The table below lists work function and density of states near the Fermi level for 19 films that contain titanium, calculated with LDA in VASP. Before these calculations, the structures were relaxed with PBEsol, which is not the method used here.

| crystal | crystal structure | film | work function (eV) | DOS within 0.2 eV of the Fermi level (states/eV per atom) |
|---|---|---|---|---|
| TiWO4(100) | Pmma | 5.9 Å | 4.5 | 0.183 |
| Ti2CN(110) | P4/mmm | 8.5 Å | 3.9 | 0.266 |
| ZrTiSi3Ge(100) | C2 | 8.7 Å | 4.2 | 0.482 |
| HfTiNb2C4(010) | C2/m | 6.3 Å | 4.2 | 0.495 |
| TiNbGe4(110) | F222 | 6.5 Å | 4.6 | 0.526 |
| Sc3Ti2As5(001) | – | 14 Å, Ti at the surface | 4.4 | 0.588 |
| TiVSi2Ge2(100) | C2 | 4.2 Å | 4.6 | 0.619 |
| Ti2Cr2Sb3As(10-10) | – | 14 Å, As at the surface | 4.8 | 0.661 |
| TiSi2(100) | Fddd | 3.6 Å | 4.1 | 0.693 |
| TiNbSi2(010) | Cmmm | 9.0 Å | 4.1 | 0.715 |
| TiAlNiRu(110) | P4mm | 4.3 Å | 4.8 | 0.748 |
| Ti2Al3Rh3(111) | – | 9 Å, Rh at the surface | 4.6 | 0.806 |
| Ti3VSi2(100) | – | 10 Å, V at the surface | 4.0 | 0.932 |
| ZrTiZn(001) | – | 11 Å, Zr at the surface | 4.4 | 0.982 |
| TiTaMo2(010) | – | 9 Å, Ta at the surface | 5.1 | 0.987 |
| TiMo2(010) | P2_1/m | 11.0 Å | 4.7 | 1.022 |
| Ti2Mo3(100) | C2/m | 12.7 Å | 3.7 | 1.172 |
| TiCoMo(010) | Ima2 | 11.7 Å | 4.0 | 1.196 |
| Ti2Ni(111) | – | 10 Å, Ti at the surface | 3.2 | 1.792 |

Of all entries, Ti2Ni(111) has the highest density of states near the Fermi level (1.792 states/eV per atom) and TiWO4(100) the lowest (0.183 states/eV per atom). The work function does not follow the density of states near the Fermi level in any evident way here. Averaged over the 4 crystals that contain molybdenum, the density of states near the Fermi level is 1.094 states/eV per atom, against 0.699 states/eV per atom for the remaining crystals.